Below are minimum direct gaps of 14 crystals of space group P-42m. None of the values is measured. They were computed in GPAW with r2SCAN. Before these calculations, each structure was relaxed with PBEsol. The mean atomic mass column needs no calculation. The formula alone fixes it.

| crystal | mean atomic mass (u) | minimum direct gap (eV) |
|---|---|---|
| ZnCdHg2Te4 | 136.17 | 0.514 |
| Ag2HgI4 | 131.99 | 1.417 |
| Li2HgI4 | 103.15 | 2.047 |
| Mg2ZnCdTe4 | 92.10 | 2.130 |
| ScGaIn2N4 | 50.04 | 1.727 |
| YGa2InN4 | 49.90 | 1.790 |
| Zr3HfO8 | 48.35 | 4.810 |
| Si6GeSn | 44.98 | 0.310 |
| Y2ScGaN4 | 43.56 | 0.948 |
| Al2GaInN4 | 36.82 | 2.444 |
| Si14GeSn | 36.53 | 0.495 |
| YAl2GaN4 | 33.58 | 3.104 |
| ScAl2GaN4 | 28.08 | 3.999 |
| B4AsPN2 | 22.14 | 0.165 |

No crystal here exceeds Zr3HfO8 in minimum direct gap, at 4.810 eV. None falls below B4AsPN2, at 0.165 eV. No clear trend links the mean atomic mass to the minimum direct gap here.

Mean minimum direct gap: 3.182 eV for the 3 crystals that contain aluminium, 1.487 eV for all others. Al2GaInN4 and Si14GeSn match closely in mean atomic mass (36.82 u, 36.53 u). They part clearly in minimum direct gap (2.444 eV, 0.495 eV).